Table of ionisation energy, minimum direct gap and mean nearest-neighbour distance for films that contain phosphorus

This entry collects ionisation energy, minimum direct gap and mean nearest-neighbour distance of 6 films that contain phosphorus, each obtained with r2SCAN+rVV10 in the unnamed code.

```
crystal        crystal structure    film  ionisation energy (eV)  minimum direct gap (eV)  mean nearest-neighbour distance (Å)
AlP(10-10)              wurtzite  13.4 Å                   5.916                     2.28                                 2.33
BP(110)              zinc blende  20.9 Å                   5.689                     1.65                                 1.95
GaP(110)             zinc blende   7.8 Å                   5.612                     2.10                                 2.33
AlGa3PN3(010)                 Cm   6.7 Å                   5.568                     2.00                                 1.92
CoP2(010)                 P2_1/c   5.5 Å                   5.410                     0.66                                 2.16
HgP4(010)                 P2_1/c   7.8 Å                   5.069                     0.80                                 2.26
```

The minimum direct gaps span 0.66 eV (CoP2(010)) to 2.28 eV (AlP(10-10)). Crystals with a larger minimum direct gap mostly have a higher ionisation energy as well, though not without exception. The tendency does not hold for GaP(110) and BP(110). With a larger minimum direct gap (2.10 eV against 1.65 eV), GaP(110) still has a lower ionisation energy (5.612 eV against 5.689 eV).